### Table of volume per atom, band gap and density for crystals that contain arsenic

Listed below are the volume per atom, band gap and density of 15 crystals that contain arsenic. The numbers come from calculations with r2SCAN as the method and VASP as the code.

| crystal | structure | volume per atom (Å³) | band gap (eV) | density (g/cm³) |
|---|---|---|---|---|
| Al2In4Sb5As | P3m1 | 32.09 | 0.00 | 5.16 |
| AlSbAs2 | P-4m2 | 27.70 | 0.00 | 4.47 |
| In2SbAs | P4mm | 26.59 | 0.00 | 6.66 |
| In4AsP3 | I-42m | 26.40 | 0.79 | 4.93 |
| GaIn4BAs6 | Cm | 24.78 | 0.00 | 5.53 |
| Al8Sb3As3P2 | P3m1 | 24.61 | 0.57 | 3.66 |
| Al2GaInAs3P | Pm | 23.44 | 1.51 | 4.38 |
| Al2Ga2As3P | Cm | 22.18 | 1.51 | 4.20 |
| AlGaAsP | R3m | 21.57 | 1.68 | 3.90 |
| GaIn6As2P5 | I4mm | 21.18 | 0.00 | 5.96 |
| TaNbWMoAs8 | Cm | 17.57 | 0.00 | 9.08 |
| NbSiAs | P4/nmm | 16.17 | 0.00 | 6.70 |
| MnRhAs | P-62m | 15.06 | 0.00 | 8.56 |
| BAs | R-3m | 13.88 | 0.48 | 5.13 |
| Pb2As2O7 | Fd-3m | 12.44 | 0.00 | 8.20 |

Of all crystals in the table, TaNbWMoAs8 has the highest density, at 9.08 g/cm³, and Al8Sb3As3P2 the lowest, at 3.66 g/cm³. As a rule, where the density is higher, the band gap is smaller. The tendency does not hold for Al2GaInAs3P compared with Al8Sb3As3P2. With 4.38 g/cm³ its density is higher than the 3.66 g/cm³ of Al8Sb3As3P2, while its band gap of 1.51 eV is larger than 0.57 eV. For the 6 crystals that contain aluminium, the density averages 4.29 g/cm³. The others average 6.75 g/cm³.